Calculated substitution energy and change in volume per atom for indium-doped crystals

We calculated the substitution energy and change in volume per atom of 11 indium-doped crystals with MACE-MPA-0, using MACE 0.3.16, and collected the results in the table below.

```
crystal      crystal structure                                                             defect  substitution energy (eV)  change in volume (%)
MgAl                      R-3m                                         In-doped, cell of 32 atoms                     -0.09                 1.333
NiSi2                 fluorite                                         In-doped, cell of 48 atoms                      4.56                 3.653
LiCdC12                 P6/mmm                                         In-doped, cell of 56 atoms                      0.18                -5.159
CdSnAs2                   R-3m                                         In-doped, cell of 28 atoms                      0.09                -0.053
SnO2                  P4_2/mnm  In-doped, +3% biaxial strain in the (001) plane, cell of 24 atoms                      1.41                 0.806
HgTe                    P3_121                                         In-doped, cell of 24 atoms                     -0.48                -0.479
Cu2HgSiS4               Pmn2_1                                         In-doped, cell of 32 atoms                     -0.54                -0.171
Y3SnC                    Pm-3m                                         In-doped, cell of 40 atoms                      0.49                 0.052
MgZnCd2TeS3                 Pm                                         In-doped, cell of 32 atoms                      0.39                -0.098
SnTe                 rock salt                                         In-doped, cell of 32 atoms                      0.00                -0.161
ScAl2GaO6                   R3                                         In-doped, cell of 40 atoms                      1.03                 1.619
```

Among these crystals, the change in volume per atom was largest for In-doped NiSi2, with 3.653 %, and smallest for In-doped LiCdC12, with -5.159 %. In general, a higher substitution energy went together with a larger change in volume per atom, although not in every case. The tendency did not hold for In-doped MgZnCd2TeS3 compared with In-doped MgAl: with a higher substitution energy (0.39 eV against -0.09 eV), In-doped MgZnCd2TeS3 had a smaller change in volume per atom, -0.098 % against 1.333 %. Neutral defects were assumed throughout. Atoms added or removed were exchanged with the pure elements when computing defect energies.